Table of Fermi velocity, formation energy and density for crystals of space group P-4m2

Calculated values of Fermi velocity, formation energy and density are given for 8 crystals of space group P-4m2. All calculations were carried out in VASP at the PBE level.

| crystal | mean Fermi velocity (×10⁵ m/s) | formation energy (eV/atom) | density (g/cm³) |
|---|---|---|---|
| MgCuS2 | 2.53 | −0.70 | 3.1 |
| PbC3 | 6.51 | 1.60 | 8.2 |
| GaSbP2 | 5.12 | 0.13 | 4.1 |
| InAsN2 | 6.17 | 0.56 | 6.0 |
| Fe2PCl | 1.67 | 0.10 | 4.9 |
| Sb2AsN | 4.48 | 0.55 | 5.5 |
| Cu2PF | 5.84 | −0.46 | 5.0 |
| Cu2AsF | 5.92 | −0.43 | 5.8 |

Of all entries, PbC3 has the highest Fermi velocity, at 6.51 ×10⁵ m/s, and Fe2PCl the lowest, at 1.67 ×10⁵ m/s. Crystals with a higher Fermi velocity tend to have a higher density as well. One deviation is found for MgCuS2 and Fe2PCl. The Fermi velocity is 2.53 ×10⁵ m/s for MgCuS2 and 1.67 ×10⁵ m/s for Fe2PCl, while the density is 3.1 g/cm³ and 4.9 g/cm³, so the density of MgCuS2 is lower despite its higher Fermi velocity. Calculated volumes are usually slightly overestimated by PBE, and the densities are slightly underestimated as a result.